Crystals that contain strontium: formation energy, mean nearest-neighbour distance and density

The table holds 18 crystals that contain strontium. It lists their formation energy, mean nearest-neighbour distance and density. SIESTA was used to compute these with BLYP. Unlike the other values, the mean atomic mass is not computed. It comes from the formula alone.

| crystal | structure | formation energy (eV/atom) | mean nearest-neighbour distance (Å) | mean atomic mass (u) | density (g/cm³) |
|---|---|---|---|---|---|
| SrCaTiSnO6 | Pmmm | -2.74 | 2.1644 | 39.03 | 4.853 |
| Sr2TaBiO6 | P4/mmm | -2.55 | 2.2691 | 66.12 | 6.742 |
| SrLa4PbO8 | Amm2 | -3.21 | 2.4479 | 69.89 | 6.183 |
| SrCoO2 | P4/mmm | -2.04 | 2.1374 | 44.64 | 5.336 |
| SrZrO3 | I4/mcm | -3.56 | 2.2317 | 45.37 | 5.148 |
| SrLa2O4 | Cmcm | -3.50 | 2.4561 | 61.35 | 5.529 |
| SrHfSi3O9 | P-6c2 | -3.12 | 1.7559 | 35.31 | 4.112 |
| SrTiNi2Sb2 | R3m | -0.53 | 2.5890 | 82.73 | 6.082 |
| SrHfNi2Sb2 | R3m | -0.57 | 2.6575 | 104.50 | 7.416 |
| Sr3CaHg2Sn2 | P-4m2 | -0.73 | 3.5067 | 117.69 | 5.803 |
| SrZrNi2Sb2 | R3m | -0.61 | 2.6637 | 89.96 | 6.340 |
| Sr2ZrNbO6 | P4/mmm | -3.29 | 2.2357 | 45.54 | 5.238 |
| Sr2TiSnO6 | P4/mmm | -2.79 | 2.1783 | 43.78 | 5.340 |
| Sr2NbSnO6 | P4/mmm | -2.70 | 2.2291 | 48.29 | 5.435 |
| Sr2TiNbO6 | P4/mmm | -3.26 | 2.1867 | 41.20 | 5.159 |
| SrCaCo2O4 | P4/mmm | -2.06 | 2.1115 | 38.70 | 4.912 |
| Sr3MgO | Pm-3m | -1.23 | 2.8995 | 60.63 | 3.278 |
| SrCa3Hg2Sn2 | P-4m2 | -0.70 | 3.4049 | 105.81 | 5.662 |

Of all crystals here, Sr3CaHg2Sn2 has the largest mean nearest-neighbour distance. Its value is 3.5067 Å. The smallest mean nearest-neighbour distance is that of SrHfSi3O9, at 1.7559 Å. Crystals with a larger mean nearest-neighbour distance mostly have a higher mean atomic mass as well. This is a tendency, not a strict rule.

Sr3MgO and SrLa4PbO8 go against this tendency. Sr3MgO has the larger mean nearest-neighbour distance, 2.8995 Å against 2.4479 Å. Yet its mean atomic mass is lower, 60.63 u against 69.89 u. In the series SrTiNi2Sb2 2.5890 Å, SrZrNi2Sb2 2.6637 Å, SrHfNi2Sb2 2.6575 Å, one element moves down its group. The mean nearest-neighbour distance neither rises nor falls all the way.